## Crystals of space group C222 compared by Poisson's ratio and volume per atom

The table below holds calculated values of Poisson's ratio and volume per atom for 13 crystals of space group C222. All of them come from PET-MAD-S 1.6 runs in UPET 0.3.1.

| crystal | Poisson's ratio | volume per atom (Å³) |
|---|---|---|
| Mg2CdHg2Te5 | 0.3703 | 34.694 |
| AuPdPb8 | 0.3881 | 28.846 |
| In3AsP2 | 0.3043 | 26.597 |
| AuPtSn8 | 0.3205 | 24.831 |
| Si4GeSn | 0.2535 | 22.815 |
| Al3AsP2 | 0.2511 | 21.291 |
| Sr2AuPd3Ge4 | 0.3256 | 20.172 |
| Ca2Au3PdSi4 | 0.3210 | 18.477 |
| Ti8SeC2S | 0.3097 | 15.789 |
| Ti2VGe6 | 0.2063 | 15.270 |
| TiNb2Si6 | 0.1575 | 14.280 |
| W2MoSi6 | 0.2033 | 13.270 |
| TiV2Si6 | 0.1523 | 12.829 |

The table shows a tendency for the Poisson's ratio to increase with the volume per atom. Compare In3AsP2 with Sr2AuPd3Ge4: In3AsP2 has the larger volume per atom (26.597 Å³ versus 20.172 Å³) but the lower Poisson's ratio (0.3043 versus 0.3256). Likewise, Si4GeSn shows a larger volume per atom than Ca2Au3PdSi4 (22.815 Å³ versus 18.477 Å³) and still has a Poisson's ratio (0.2535) that is lower than that of Ca2Au3PdSi4 (0.3210). The volume per atom peaks at 34.694 Å³ for Mg2CdHg2Te5 and bottoms out at 12.829 Å³ for TiV2Si6.

These results say nothing about whether every crystal here can actually be made. Some are known only from calculations.